# Ionisation energy, electron affinity and band gap of films with (110) faces

Calculated values of ionisation energy, electron affinity and band gap are given below for 7 films with (110) faces. All were obtained with HSE06 using VASP 6.6.1. The calculations were performed on structures previously relaxed at the PBEsol level.

```
crystal           crystal structure                    film  ionisation energy (eV)  electron affinity (eV)  band gap (eV)
BP(110)                 zinc blende                  11.2 Å                     6.0                   4.991           1.03
HgSe(110)               zinc blende                  10.9 Å                     5.7                   4.703           1.01
Be5Sn5Sb6P4(110)                  –  11 Å, P at the surface                     5.1                   4.595           0.48
YVO4(110)                  I4_1/amd                  10.1 Å                     8.6                   4.333           4.28
CaMgTe2(110)                      –  9 Å, Mg at the surface                     5.6                   3.959           1.62
SiGe(110)               zinc blende         9.8 Å, H-capped                     4.9                   3.193           1.73
La2YCu3O6(110)                 C2/m                   3.6 Å                     5.0                   1.830           3.17
```

Where the electron affinity is larger, the ionisation energy is, as a rule, higher too. An exception is formed by HgSe(110) and YVO4(110): the electron affinity of HgSe(110) (4.703 eV) is larger than that of YVO4(110) (4.333 eV), yet its ionisation energy (5.7 eV) is lower than that of YVO4(110) (8.6 eV). The ionisation energy ranges from 4.9 eV for SiGe(110) to 8.6 eV for YVO4(110).